# Mean nearest-neighbour distance, Debye temperature and Young's modulus for crystals of space group Pm-3m that contain oxygen

For 6 crystals of space group Pm-3m that contain oxygen, the table shows mean nearest-neighbour distance, Debye temperature and Young's modulus. These are results of rigid-ion Morse calculations run in LAMMPS.

```
crystal,mean nearest-neighbour distance (Å),elastic Debye temperature (K),Young's modulus (GPa)
Mg3ZnO4,2.11,753.97,258.80
Sr3ZnO4,2.50,393.70,116.29
ZnNi3O4,2.09,647.74,290.99
MnZn3O4,2.12,596.36,251.27
BaMg3O4,2.37,497.38,136.22
Ca3ZnO4,2.34,591.11,178.27
```

The order by mean nearest-neighbour distance is the exact reverse of the order by Young's modulus, without exception.